## Computed mean nearest-neighbour distance and density across crystals that contain silicon

This table covers 9 crystals that contain silicon. Their mean nearest-neighbour distance and density come from CHGNet 0.3.0 calculations run in the chgnet package. No calculation enters the mean atomic mass, which the formula alone fixes.

<table>
<tr><th>crystal</th><th>mean atomic mass (u)</th><th>mean nearest-neighbour distance (Å)</th><th>density (g/cm³)</th></tr>
<tr><td>ZrCuSi2 (P4/nmm)</td><td>53</td><td>2.5413</td><td>5.646</td></tr>
<tr><td>ZnSiO3 (C2/m)</td><td>28</td><td>1.7833</td><td>4.781</td></tr>
<tr><td>Si6SnC7 (R3m)</td><td>27</td><td>1.9009</td><td>3.925</td></tr>
<tr><td>Si15Ge (P3m1)</td><td>31</td><td>2.3674</td><td>2.494</td></tr>
<tr><td>Sc2Si2O7 (C2/m)</td><td>23</td><td>1.7230</td><td>3.296</td></tr>
<tr><td>Zr3WSi5Ge3 (P2)</td><td>68</td><td>2.6721</td><td>6.847</td></tr>
<tr><td>Si3Ge (R3m)</td><td>39</td><td>2.3787</td><td>3.073</td></tr>
<tr><td>SiO2 (Fd-3m)</td><td>20</td><td>1.6152</td><td>1.923</td></tr>
<tr><td>Si3Ge3N8 (Cc)</td><td>30</td><td>1.7753</td><td>4.191</td></tr>
</table>

In most pairs, the crystal with the higher mean atomic mass also has the larger mean nearest-neighbour distance. Si3Ge3N8 and Si6SnC7 run against this tendency: Si3Ge3N8 has the higher mean atomic mass (30 u against 27 u), yet its mean nearest-neighbour distance is smaller, 1.7753 Å against 1.9009 Å. The largest mean nearest-neighbour distance in the table belongs to Zr3WSi5Ge3, at 2.6721 Å, and the smallest to SiO2, at 1.6152 Å.